The following table holds the band gap and effective electron mass of 10 crystals that contain fluorine. The values come from calculations in FLEUR MaX-R8.1 with PBEsol. Before these calculations, all structures had been relaxed with r2SCAN. The calculations do not determine the mean atomic mass, which the formula gives.

```
crystal          structure  mean atomic mass (u)  band gap (eV)  electron mass (mₑ)
CsHgF3    cubic perovskite                    78          0.519                0.32
La2HSe2F             P-6m2                    76          1.693                0.40
CsF              rock salt                    76          5.289                0.41
CsKF2               P4/mmm                    53          4.988                0.48
CaHgF4              P4/mmm                    53          2.366                0.49
Tl2SiF6              Fm-3m                    61          4.782                0.53
KF               rock salt                    29          6.109                0.54
AlF3             ReO3 type                    21          7.681                0.55
Li3AgF4              Pm-3m                    26          0.771                0.56
CaSiF6               Fm-3m                    23          7.519                0.62
```

The effective electron mass is largest for CaSiF6, at 0.62 mₑ, and smallest for CsHgF3, at 0.32 mₑ. Crystals with a larger effective electron mass tend to have a lower mean atomic mass. The tendency does not hold for Tl2SiF6 compared with CsKF2. Although the effective electron mass of Tl2SiF6 is larger, at 0.53 mₑ against 0.48 mₑ, its mean atomic mass of 61 u is higher than the 53 u of CsKF2. A mean effective electron mass of 0.40 mₑ is found for the 3 crystals that contain caesium, compared with 0.53 mₑ for the rest. A similar effective electron mass does not imply a similar mean atomic mass: Tl2SiF6 has 0.53 mₑ and 61 u, KF has 0.54 mₑ and 29 u.